Listed are 10 single layers with their minimum direct gap, ionisation energy, mean nearest-neighbour distance and in-plane Young's modulus, as calculated in GPAW 26.7.0 with PBE.

```
crystal   minimum direct gap (eV)  ionisation energy (eV)  mean nearest-neighbour distance (Å)  in-plane Young's modulus (N/m)
BiI3                          2.7                   6.599                                 3.12                             9.2
CdGeCl6                       2.6                   7.758                                 2.38                            15.4
YI3                           3.2                   6.620                                 3.04                            11.4
WSe2                          1.6                   5.100                                 2.55                           116.0
ZnSe                          1.2                   4.984                                 2.53                            55.5
CdSnCl6                       3.0                   7.980                                 2.50                            14.2
GeSn2Se6                      0.8                   5.907                                 2.63                            60.0
ScCl3                         3.9                   8.209                                 2.50                            19.4
CdSiCl6                       3.8                   7.596                                 2.30                            16.4
ZnGa2S4                       1.2                   5.315                                 2.32                           110.4
```

Of the crystals listed, ScCl3 had the largest minimum direct gap, 3.9 eV, and GeSn2Se6 the smallest minimum direct gap, 0.8 eV. On the whole, a larger minimum direct gap went with a higher ionisation energy in this table.

YI3 and CdGeCl6 did not fit the tendency. YI3 had the larger minimum direct gap, 3.2 eV against 2.6 eV, and still the lower ionisation energy, 6.620 eV against 7.758 eV. Likewise, WSe2 had a larger minimum direct gap than GeSn2Se6 (1.6 eV against 0.8 eV), while the ionisation energy of WSe2 (5.100 eV) was lower than that of GeSn2Se6 (5.907 eV). The 3 crystals that contain selenium had a mean minimum direct gap of 1.2 eV, the others one of 2.9 eV.